Table of band gaps for crystals of space group P3m1

Listed here are 12 crystals of space group P3m1 with their band gaps. The values come from calculations with HSE06, run in VASP 6.6.1. The geometries used here come from an earlier relaxation with LDA. Being fixed by the formula, the mean atomic mass is listed for reference and was not calculated.

<table>
<tr><th>crystal</th><th>mean atomic mass (u)</th><th>band gap (eV)</th></tr>
<tr><td>Cd3Te2Se</td><td>111.90</td><td>1.3</td></tr>
<tr><td>CdHgSeS</td><td>106.01</td><td>0.9</td></tr>
<tr><td>Zn3Te2Se</td><td>88.39</td><td>1.8</td></tr>
<tr><td>Al3Sb3As5P</td><td>70.98</td><td>0.0</td></tr>
<tr><td>Al3In3As5P</td><td>69.25</td><td>1.5</td></tr>
<tr><td>LiBTe2</td><td>68.24</td><td>0.0</td></tr>
<tr><td>Mg3Te2Se</td><td>67.85</td><td>2.9</td></tr>
<tr><td>ScAl2InAs4</td><td>64.18</td><td>1.3</td></tr>
<tr><td>CuBSe2</td><td>58.07</td><td>0.0</td></tr>
<tr><td>YScInN3</td><td>48.45</td><td>2.2</td></tr>
<tr><td>LiBSe2</td><td>43.92</td><td>0.8</td></tr>
<tr><td>LiBS2</td><td>20.47</td><td>1.6</td></tr>
</table>

Down one group of the periodic table, with only one element changed, the band gap falls at each step: LiBS2 1.6 eV, LiBSe2 0.8 eV, LiBTe2 0.0 eV. The mean atomic mass gives little guide to the band gap here.

Close in mean atomic mass at 68.24 u and 67.85 u, LiBTe2 and Mg3Te2Se stand well apart in band gap, at 0.0 eV and 2.9 eV. Averaged over the 4 crystals that contain boron, the band gap is 0.6 eV, against 1.5 eV for the rest.